A table of work function and density of states near the Fermi level for films with (110) faces

Below you will find 11 films with (110) faces. Their work function and density of states near the Fermi level were calculated with LDA, and SIESTA 5.4.2 was the program used. As a preparation step, all crystal structures were relaxed with PBE.

```
crystal         crystal structure   film  work function (eV)  DOS within 0.2 eV of the Fermi level (states/eV per atom)
ZrTaC2(110)                P4/mmm  6.9 Å                3.53                                                      0.282
ZrHfN2(110)                P4/mmm  4.6 Å                2.45                                                      0.477
Ta2VC3(110)                I4/mmm  8.8 Å                4.00                                                      0.479
NiCuAgSn(110)               F-43m  4.4 Å                4.42                                                      0.599
NbN(110)              zinc blende  8.4 Å                4.49                                                      0.625
ScZnAlPd(110)               F-43m  6.8 Å                3.84                                                      0.641
CoPdSiGe(110)                P4mm  7.0 Å                4.89                                                      0.663
TiTaRu2(110)               P4/mmm  6.6 Å                4.58                                                      0.773
FeCoNi2B2(110)               Fmm2  7.3 Å                4.66                                                      0.944
NiRu3(110)                 Cmc2_1  9.0 Å                4.82                                                      1.477
CoRh(110)                  P4/mmm  3.8 Å                4.92                                                      1.954
```

Next, compare work function and density of states near the Fermi level. In this table, a larger work function usually goes along with a higher density of states near the Fermi level. Exceptions do occur, such as NiCuAgSn(110) compared with ScZnAlPd(110). With 4.42 eV against 3.84 eV, NiCuAgSn(110) has the larger work function, but its density of states near the Fermi level (0.599 states/eV per atom) is lower than that of ScZnAlPd(110) (0.641 states/eV per atom).

The largest work function belongs to CoRh(110), at 4.92 eV. At the other end sits ZrHfN2(110), whose work function of 2.45 eV is the smallest in the table. Even with almost the same work function, 4.89 eV for CoPdSiGe(110) and 4.82 eV for NiRu3(110), these two crystals differ clearly in density of states near the Fermi level, at 0.663 states/eV per atom and 1.477 states/eV per atom.